Computed mean nearest-neighbour distance, net spin moment per atom and density of states near the Fermi level of films with (10-10) faces

This table holds the mean nearest-neighbour distance, net spin moment per atom and density of states near the Fermi level that I calculated for 7 films with (10-10) faces. The calculations were done with PBE in VASP 6.6.1.

```json
[
  {"crystal": "CrTe(10-10)", "crystal structure": "NiAs type", "film": "14.3 Å", "mean nearest-neighbour distance (Å)": 2.8369, "net moment per atom (μB)": 1.966, "DOS within 0.2 eV of the Fermi level (states/eV per atom)": 0.5},
  {"crystal": "Co(10-10)", "crystal structure": "P6_3/mmc", "film": "8.6 Å", "mean nearest-neighbour distance (Å)": 2.4354, "net moment per atom (μB)": 1.703, "DOS within 0.2 eV of the Fermi level (states/eV per atom)": 1.0},
  {"crystal": "Cr3GeSb2(10-10)", "crystal structure": "–", "film": "10 Å, Ge at the surface", "mean nearest-neighbour distance (Å)": 2.6227, "net moment per atom (μB)": 1.366, "DOS within 0.2 eV of the Fermi level (states/eV per atom)": 0.6},
  {"crystal": "CoRu(10-10)", "crystal structure": "P-3m1", "film": "4.6 Å", "mean nearest-neighbour distance (Å)": 2.4731, "net moment per atom (μB)": 0.866, "DOS within 0.2 eV of the Fermi level (states/eV per atom)": 1.4},
  {"crystal": "Ni(10-10)", "crystal structure": "hcp", "film": "10.8 Å", "mean nearest-neighbour distance (Å)": 2.4459, "net moment per atom (μB)": 0.649, "DOS within 0.2 eV of the Fermi level (states/eV per atom)": 2.0},
  {"crystal": "Nb2MoN3(10-10)", "crystal structure": "–", "film": "8 Å, Mo at the surface", "mean nearest-neighbour distance (Å)": 2.1473, "net moment per atom (μB)": 0.201, "DOS within 0.2 eV of the Fermi level (states/eV per atom)": 0.5},
  {"crystal": "Zn3CuO4(10-10)", "crystal structure": "–", "film": "11 Å, Cu at the surface", "mean nearest-neighbour distance (Å)": 1.9393, "net moment per atom (μB)": 0.090, "DOS within 0.2 eV of the Fermi level (states/eV per atom)": 0.3}
]
```

In most cases I see a larger mean nearest-neighbour distance go along with a larger net spin moment per atom. This does not hold for Co(10-10) and CoRu(10-10). Although Co(10-10) has the larger net spin moment per atom (1.703 μB against 0.866 μB), its mean nearest-neighbour distance of 2.4354 Å is smaller than that of CoRu(10-10), 2.4731 Å. The largest mean nearest-neighbour distance in the table belongs to CrTe(10-10) (2.8369 Å), the smallest to Zn3CuO4(10-10) (1.9393 Å).